We calculated the mean nearest-neighbour distance, work function and density of states near the Fermi level of 9 films with (001) faces that contain gold with PBE. The runs were done in VASP. The table below collects the results.

```
crystal        crystal structure                     film  mean nearest-neighbour distance (Å)  work function (eV)  DOS within 0.2 eV of the Fermi level (states/eV per atom)
Au(001)                      fcc                   10.4 Å                                 2.92                 5.1                                                      0.304
Ta2Au5(001)                    –  12 Å, Ta at the surface                                 2.80                 4.9                                                      1.233
In2Au5(001)                    –  12 Å, In at the surface                                 2.91                 4.3                                                      0.447
Ag3Au2(001)                    –  10 Å, Au at the surface                                 2.91                 5.0                                                      0.277
Li2AgAu2(001)                  –   7 Å, Li at the surface                                 2.67                 2.9                                                      0.277
In2Au(001)                     –  14 Å, Au at the surface                                 3.04                 4.7                                                      0.354
Au2Pd3(001)                    –  10 Å, Au at the surface                                 2.79                 5.3                                                      1.281
CuAuSn(001)               I4/mmm                    6.5 Å                                 2.74                 4.4                                                      0.325
Hf2Au(001)                I4/mmm                   17.6 Å                                 2.96                 4.0                                                      1.122
```

The density of states near the Fermi level and the work function show no clear relation in this table.